### Crystals that contain sulfur: calculated elastic constant C13, effective electron mass and transverse speed of sound

Here we present elastic constant C13, effective electron mass and transverse speed of sound for 11 crystals that contain sulfur, all calculated with PBEsol in the unnamed plane-wave code.

| crystal | structure | C13 (GPa) | electron mass (mₑ) | transverse speed of sound (km/s) |
|---|---|---|---|---|
| Cd6SeS5 | P-62m | 58.16 | 0.095 | 1.6 |
| MgHgS2 | P3m1 | 42.37 | 0.109 | 1.8 |
| Pb3TeSeS | P3m1 | 40.48 | 0.118 | 1.9 |
| Na2BeSnS4 | I-4 | 30.94 | 0.350 | 2.1 |
| Na2AlGaS4 | I-4 | 31.84 | 0.286 | 2.1 |
| LiGaSnS4 | I-4 | 26.51 | 0.350 | 2.1 |
| Mg2InAgS4 | I-42m | 52.97 | 0.199 | 2.2 |
| Zn5Cd2S7 | R3m | 46.73 | 0.158 | 2.5 |
| KMg2GaS4 | I-42m | 34.79 | 0.254 | 2.5 |
| Zn2BeSe2S | P3m1 | 43.03 | 0.155 | 2.7 |
| AlGaS3 | R3c | 56.46 | 0.180 | 3.5 |

On average, the effective electron mass is 0.123 mₑ for the 3 crystals that contain selenium and 0.236 mₑ for the others. The effective electron mass and the elastic constant C13 broadly move in opposite directions: where the effective electron mass is larger, the elastic constant C13 is mostly lower. The trend does not hold for Mg2InAgS4 and Pb3TeSeS. Although Mg2InAgS4 has the larger effective electron mass (0.199 mₑ versus 0.118 mₑ), its elastic constant C13 of 52.97 GPa is higher than the 40.48 GPa of Pb3TeSeS.